Using Quantum ESPRESSO with PBEsol, we computed band gap and lattice parameter b for 9 crystals of space group Pm that contain boron. The values follow. The mean atomic mass is taken from the formula rather than computed.

<table>
<tr><th>crystal</th><th>band gap (eV)</th><th>mean atomic mass (u)</th><th>b (Å)</th></tr>
<tr><td>Ga2InBAs4</td><td>0.000</td><td>70.6</td><td>3.8811</td></tr>
<tr><td>ScAlB2N4</td><td>1.943</td><td>18.7</td><td>2.8697</td></tr>
<tr><td>Al2GaBN4</td><td>3.650</td><td>23.8</td><td>2.9982</td></tr>
<tr><td>Ga2InBP4</td><td>0.298</td><td>48.6</td><td>3.7123</td></tr>
<tr><td>Ga2InBN4</td><td>1.293</td><td>40.1</td><td>3.1146</td></tr>
<tr><td>VCrB7C</td><td>0.000</td><td>19.1</td><td>2.8201</td></tr>
<tr><td>Fe2CoNiB4</td><td>0.000</td><td>34.1</td><td>2.9843</td></tr>
<tr><td>B2SbAs</td><td>0.636</td><td>54.6</td><td>3.5422</td></tr>
<tr><td>Fe3CoB4</td><td>0.000</td><td>33.7</td><td>2.9612</td></tr>
</table>

Where the mean atomic mass is higher, the lattice parameter b is usually larger too. Compared with ScAlB2N4, VCrB7C has a higher mean atomic mass (19.1 u, 18.7 u) and still a smaller lattice parameter b (2.8201 Å, 2.8697 Å).

The series Ga2InBN4 3.1146 Å, Ga2InBP4 3.7123 Å, Ga2InBAs4 3.8811 Å shows a lattice parameter b that rises at every step down the group. The 3 crystals that contain indium have a mean lattice parameter b of 3.5693 Å, the others one of 3.0293 Å.